The table lists the maximum zone-centre phonon frequency without LO shift, volume per atom, formation energy and minimum optical phonon frequency of 9 crystals of three elements. All values were calculated with PET-MAD-S 1.6 in UPET 0.3.1.

```
crystal            max. phonon at Γ, no LO shift (cm⁻¹)  volume per atom (Å³)  formation energy (eV/atom)  min. optical phonon at Γ (cm⁻¹)
Hg4Te3Se (I-42m)                                    153                34.062                       -0.22                               25
Ba4BiSb (I4mm)                                      106                43.699                       -1.08                               47
Y2TlAs3 (P-6m2)                                     193                25.541                       -0.94                               49
BaCu2S2 (I4/mmm)                                    296                19.011                       -1.15                               75
TaAl4W (P4/mmm)                                     372                15.467                       -0.10                              113
Li2MgHg (Heusler)                                   354                17.558                       -0.25                              118
NbMoN2 (Cm)                                         571                10.439                       -0.85                              125
B2SbP (P3m1)                                        773                14.765                        0.08                              153
MgSiN2 (P3m1)                                      1070                10.797                       -1.03                              226
```

The largest value of the maximum zone-centre phonon frequency without LO shift is 1070 cm⁻¹, for MgSiN2. The smallest is 106 cm⁻¹, for Ba4BiSb. The maximum zone-centre phonon frequency without LO shift and the minimum optical phonon frequency tend to rise together. A higher maximum zone-centre phonon frequency without LO shift mostly goes with a higher minimum optical phonon frequency. Hg4Te3Se is an exception. Its maximum zone-centre phonon frequency without LO shift is higher than that of Ba4BiSb (153 cm⁻¹ against 106 cm⁻¹). But its minimum optical phonon frequency is lower: 25 cm⁻¹ against 47 cm⁻¹.